## Data for elemental crystals: calculated linear thermal expansion coefficient at 300 K, density of states near the Fermi level, bulk modulus and density

This table collects calculated linear thermal expansion coefficient at 300 K, density of states near the Fermi level, bulk modulus and density for 8 elemental crystals. The method throughout is PBEsol, and the program is VASP.

```
crystal  structure  linear thermal expansion at 300 K (×10⁻⁶/K)  DOS within 0.2 eV of the Fermi level (states/eV per atom)  bulk modulus (GPa)  density (g/cm³)
In            Cmce                                         21.0                                                       0.25               38.73             6.73
Ga            Cmce                                         19.0                                                       0.21               61.37             6.08
Au             bcc                                         14.4                                                       0.28              175.12            19.23
Si        I4_1/amd                                         11.8                                                       0.36              115.98             3.10
Be             hcp                                         10.0                                                       0.06              124.15             1.91
Cr             bcc                                          6.3                                                       0.69              284.82             7.76
Nb           Fd-3m                                          5.9                                                       0.99              182.82             8.47
Os             hcp                                          4.7                                                       0.57              444.08            22.71
```

Among these crystals the linear thermal expansion coefficient at 300 K is largest for In and smallest for Os, with values of 21.0 ×10⁻⁶/K and 4.7 ×10⁻⁶/K. Broadly, the bulk modulus moves against the linear thermal expansion coefficient at 300 K: a larger linear thermal expansion coefficient at 300 K mostly goes with a lower bulk modulus. One exception is Au. Its linear thermal expansion coefficient at 300 K is larger than that of Si (14.4 ×10⁻⁶/K against 11.8 ×10⁻⁶/K), yet its bulk modulus is higher (175.12 GPa against 115.98 GPa).